Calculations with MACE-MPA-0 in MACE give the substitution energy and change in volume per atom for the 8 gallium-doped crystals in the table below.

\begin{tabular}{lrrrr}
\hline
crystal & crystal structure & defect & substitution energy (eV) & change in volume (\%) \\
\hline
Cu2HgSiS4 & Pmn2\_1 & Ga-doped, cell of 32 atoms & -0.62 & -1.8 \\
La2Zr2O7 & Fd-3m & Ga-doped, cell of 44 atoms & 5.83 & -0.8 \\
ZnS & P6\_3mc & Ga-doped, +1.6\% biaxial strain in the (0001) plane, cell of 32 atoms & 0.47 & -0.2 \\
MgTe & wurtzite & Ga-doped, cell of 36 atoms & 1.70 & -0.2 \\
Ca2ZnN2 & I4/mmm & Ga-doped, cell of 25 atoms & -0.01 & -0.1 \\
Al6Ge5 & R-3c & Ga-doped, cell of 66 atoms & 0.25 & 0.0 \\
Si7Ge & R3 & Ga-doped, cell of 32 atoms & 0.14 & 0.1 \\
MgZnO2 & R-3m & Ga-doped, +1\% biaxial strain in the (0001) plane, cell of 28 atoms & 0.49 & 0.5 \\
\hline
\end{tabular}

If we sort the crystals by change in volume per atom, their substitution energy follows no clear pattern. The substitution energy ranges from −0.62 eV for Ga-doped Cu2HgSiS4 up to 5.83 eV for Ga-doped La2Zr2O7.